Films with (110) faces that contain platinum and their mean nearest-neighbour distance and surface energy

The table lists 6 films with (110) faces that contain platinum. For each crystal it gives the mean nearest-neighbour distance and surface energy. All values were calculated with MACE-MPA-0 in MACE.

```
crystal        crystal structure    film  mean nearest-neighbour distance (Å)  surface energy (J/m²)
Pt(110)                      fcc   7.0 Å                               2.7005                   1.97
NiPtRu2(110)                Pmmm   8.7 Å                               2.5487                   1.92
GaPt(110)                  P2_13  10.4 Å                               2.5462                   1.00
MnFeCoPt(110)               P4mm   6.1 Å                               2.5081                   1.96
Fe5Ni4Pt(110)               Pmmm   8.4 Å                               2.4877                   2.02
FeNi2Pt(110)                Imma   4.2 Å                               2.4772                   1.67
```

No clear link between the mean nearest-neighbour distance and the surface energy appears in this table. Pt(110) has the largest mean nearest-neighbour distance in the table, at 2.7005 Å. FeNi2Pt(110) has the smallest, at 2.4772 Å. NiPtRu2(110) has a mean nearest-neighbour distance of 2.5487 Å, and GaPt(110) one of 2.5462 Å. These are nearly equal. The surface energy is 1.92 J/m² for NiPtRu2(110) but 1.00 J/m² for GaPt(110).